# Single layers: calculated electron affinity and net spin moment per atom

The values below are electron affinity and net spin moment per atom of 6 single layers, computed with PBE as implemented in Quantum ESPRESSO 7.5. The crystal structures were relaxed beforehand with a different method, PBEsol.

```
crystal  electron affinity (eV)  net moment per atom (μB)
IrMoSe4                     4.3                     0.167
CrGeTe3                     4.6                     0.600
CrPSe4                      5.2                     0.500
VSe2                        5.3                     0.318
NiRuBr6                     5.5                     0.000
ScFeCl6                     6.5                     0.625
```

The net spin moment per atom ranges from 0.000 μB for NiRuBr6 to 0.625 μB for ScFeCl6. The data give no sign of a clear connection between net spin moment per atom and electron affinity.